# Crystals that contain zirconium and their calculated maximum atomic spin moment, volume per atom and degree of spin polarisation near the Fermi level

Calculations with VASP 6.6.1 at the PBEsol level supply the maximum atomic spin moment, volume per atom and degree of spin polarisation near the Fermi level of the 12 crystals that contain zirconium assembled in the table.

```
crystal	structure	max. spin moment of an atom (μB)	volume per atom (Å³)	degree of spin polarisation (%)
ZrCoH3	Cmcm	0.3	7.6	3.8
ZrVH3	Cmcm	0.4	8.6	14.1
SrZrRu2O6	Fm-3m	0.5	11.6	51.5
Zr2VMo2N5	R3m	0.6	10.4	1.9
ZrMn2	cubic Laves	0.8	13.8	35.9
ZrRuSnPbO6	Imm2	1.3	13.2	70.5
ZrRuPb2O6	I4mm	1.4	13.1	78.0
ScZrVMn	Pmmm	1.8	16.9	34.8
ZrCr2CN2	I4mm	2.1	9.9	22.2
Zr2CrN	P6_3/mmc	2.3	15.1	0.7
Zr2FePd3	R-3m	2.5	16.2	36.0
CaZrFe2O6	R32	2.5	10.2	66.5
```

Zr2CrN has the lowest degree of spin polarisation near the Fermi level in the table, 0.7 %, whereas that of ZrRuPb2O6, 78.0 %, is the highest. The maximum atomic spin moments do not follow the degrees of spin polarisation near the Fermi level in any recognisable way across these crystals. Averaged over the 4 crystals that contain oxygen, the degree of spin polarisation near the Fermi level is 66.6 %, while the other crystals average 18.7 %.